## Table of mean nearest-neighbour distance and formation energy for crystals of space group Pmm2

Calculations with PBE in VASP supplied the mean nearest-neighbour distance and formation energy of the 7 crystals of space group Pmm2 shown in the table.

| crystal | mean nearest-neighbour distance (Å) | formation energy (eV/atom) |
|---|---|---|
| BaSrTi2O6 | 2.0787 | −3.127 |
| LiAlSn2O6 | 1.9674 | −1.744 |
| TiNbSiGe | 2.6339 | −0.369 |
| Al3Ni3Ru2 | 2.4983 | −0.400 |
| Y2ScAsN4 | 2.2117 | −0.989 |
| AlBiAsP | 2.5274 | −0.041 |
| TaWSiGe | 2.5859 | −0.052 |

The formation energy and the mean nearest-neighbour distance tend to rise together in this table. One departure from the trend concerns AlBiAsP and TiNbSiGe. The formation energy is −0.041 eV/atom for AlBiAsP and −0.369 eV/atom for TiNbSiGe, while the mean nearest-neighbour distance is 2.5274 Å and 2.6339 Å respectively, so the mean nearest-neighbour distance of AlBiAsP is smaller. The mean nearest-neighbour distance ranges from 1.9674 Å for LiAlSn2O6 to 2.6339 Å for TiNbSiGe.